# Calculated bulk modulus, density and elastic constant C33 for crystals of space group I-42d

Each row gives bulk modulus, density and elastic constant C33 for one of 13 crystals of space group I-42d. The numbers were calculated with LDA, using SIESTA.

\begin{tabular}{lrrr}
\hline
crystal & bulk modulus (GPa) & density (g/cm³) & C33 (GPa) \\
\hline
SiS2 & 35 & 2.54 & 66.8 \\
TlCuTe2 & 49 & 7.15 & 62.8 \\
AgInTe2 & 53 & 6.18 & 64.4 \\
MgCdSe2 & 58 & 4.66 & 71.3 \\
AlAgTe2 & 58 & 5.56 & 69.8 \\
GaAuTe2 & 61 & 7.43 & 72.7 \\
AlAuTe2 & 62 & 6.85 & 75.2 \\
ZnSnAs2 & 64 & 5.65 & 94.1 \\
MgSiAs2 & 65 & 3.65 & 71.7 \\
MgCdS2 & 68 & 3.64 & 85.0 \\
ZnGeAs2 & 70 & 5.35 & 103.0 \\
CO2 & 161 & 3.31 & 321.9 \\
MgSiN2 & 179 & 3.20 & 186.0 \\
\hline
\end{tabular}

Crystals with a higher elastic constant C33 mostly have a higher bulk modulus as well. Compare AlAuTe2 (elastic constant C33 75.2 GPa, bulk modulus 62 GPa) with MgSiAs2 (elastic constant C33 71.7 GPa, bulk modulus 65 GPa). Here the crystal with the higher elastic constant C33 has the lower bulk modulus. The highest bulk modulus in the table belongs to MgSiN2, at 179 GPa. The lowest belongs to SiS2, at 35 GPa.